SevenNet calculations with SevenNet-l3i5 give the formation energy and lattice parameter a listed here for 9 crystals with the rock-salt structure that contain selenium. The mean atomic mass follows directly from the composition and was not calculated.

| crystal | mean atomic mass (u) | formation energy (eV/atom) | a (Å) |
|---|---|---|---|
| YSe | 84 | −1.77 | 5.785 |
| SnSe | 99 | −0.43 | 6.061 |
| InSe | 97 | −0.43 | 5.936 |
| MgSe | 52 | −1.21 | 5.508 |
| PdSe | 93 | −0.22 | 5.329 |
| PbSe | 143 | −0.57 | 6.220 |
| BaSe | 108 | −2.06 | 6.687 |
| SrSe | 83 | −2.06 | 6.301 |
| CuSe | 71 | −0.06 | 5.126 |

A lower formation energy is mostly found in crystals whose lattice parameter a is larger. SnSe does not fit this trend. Its lattice parameter a is larger than that of MgSe (6.061 Å against 5.508 Å), yet its formation energy is higher (−0.43 eV/atom against −1.21 eV/atom). Of all crystals here, BaSe has the largest lattice parameter a and CuSe the smallest.